This table gives 16 crystals of space group Pmm2 and their density and volume per atom. All values come from SevenNet-0 calculations run in SevenNet.

| crystal | density (g/cm³) | volume per atom (Å³) |
|---|---|---|
| WMo3C4 | 10.2 | 10.5 |
| Zr2HfSiO8 | 6.6 | 10.9 |
| VMnNi6 | 8.6 | 11.1 |
| Co4Ni5Cu3 | 8.9 | 11.2 |
| Zr3HfO8 | 6.9 | 11.6 |
| Al8Co3Ni2Cu3 | 5.9 | 12.4 |
| Co3IrMo4 | 11.6 | 13.5 |
| GaCu6Sb | 8.7 | 13.7 |
| SrCaHf2O6 | 6.8 | 14.1 |
| HfWO5 | 7.2 | 14.5 |
| Al5CoNi2Ru | 5.1 | 14.8 |
| NbSnPb2O6 | 7.3 | 16.5 |
| Si4Ge3Sn | 4.0 | 23.1 |
| Mg3SbAs | 3.3 | 26.8 |
| Al2InBSb4 | 5.0 | 27.9 |
| CaMgAsBr | 2.8 | 32.9 |

The density and the volume per atom tend to move in opposite directions. A higher density usually goes with a smaller volume per atom. Compare GaCu6Sb and Zr2HfSiO8. The density is 8.7 g/cm³ for GaCu6Sb and 6.6 g/cm³ for Zr2HfSiO8. The volume per atom is 13.7 Å³ for GaCu6Sb and 10.9 Å³ for Zr2HfSiO8. So GaCu6Sb has the higher density but the larger volume per atom.

The density of GaCu6Sb exceeds that of Zr2HfSiO8, even though GaCu6Sb has the larger volume per atom. This follows from the mean atomic mass. For GaCu6Sb it is 71.6 u, and for Zr2HfSiO8 it is 43.1 u. The higher mass more than makes up for the larger volume. The lowest density is found for CaMgAsBr, with 2.8 g/cm³. The highest is found for Co3IrMo4, with 11.6 g/cm³.